The table below lists the density of states near the Fermi level and substitution energy of 13 point defects in crystals that contain tantalum, all calculated with r2SCAN+SOC in the unnamed code.

\begin{tabular}{lrrrr}
\hline
crystal & crystal structure & defect & DOS within 0.4 eV of the Fermi level (states/eV per atom) & substitution energy (eV) \\
\hline
TaC & rock salt & Cd-doped, cell of 54 atoms & 0.3 & 4.99 \\
TiTa2Si2 & P4/mbm & Sb-doped, cell of 30 atoms & 0.4 & 2.75 \\
Ta4NbN5 & P-6m2 & Mo-doped, cell of 40 atoms & 0.1 & 1.72 \\
Zr2TaSiC4 & P3m1 & P-doped, cell of 32 atoms & 0.3 & 1.51 \\
Mg2TaPt3 & P4/mmm & Cd-doped, cell of 24 atoms & 0.4 & 0.91 \\
TaCo3 & Cu3Au type & W-doped, cell of 32 atoms & 0.8 & 0.79 \\
TaBe2 & cubic Laves & Cu-doped, cell of 24 atoms & 0.5 & 0.58 \\
TiTaAl2 & P4/mmm & Zn-doped, cell of 32 atoms & 0.6 & 0.53 \\
Ta2Si & I4/mcm & Pt-doped, cell of 24 atoms & 0.5 & 0.42 \\
Ta15W & Pm-3m & V-doped, cell of 32 atoms & 1.2 & 0.31 \\
TaN & WC type & Nb-doped, −2.4\% biaxial strain in the (0001) plane, cell of 36 atoms & 0.0 & 0.01 \\
Zr3TaC4 & Pm-3m & Hf-doped, cell of 32 atoms & 0.2 & -0.17 \\
TaAl3 & I4/mmm & Zr-doped, cell of 36 atoms & 0.2 & -0.45 \\
\hline
\end{tabular}

In this table, the density of states near the Fermi level does not rise or fall in any consistent way with the substitution energy. The density of states near the Fermi level spans the range from 0.0 states/eV per atom for Nb-doped TaN to 1.2 states/eV per atom for V-doped Ta15W. Energies are quoted for neutral defects, with the pure elements serving as the source and sink of atoms.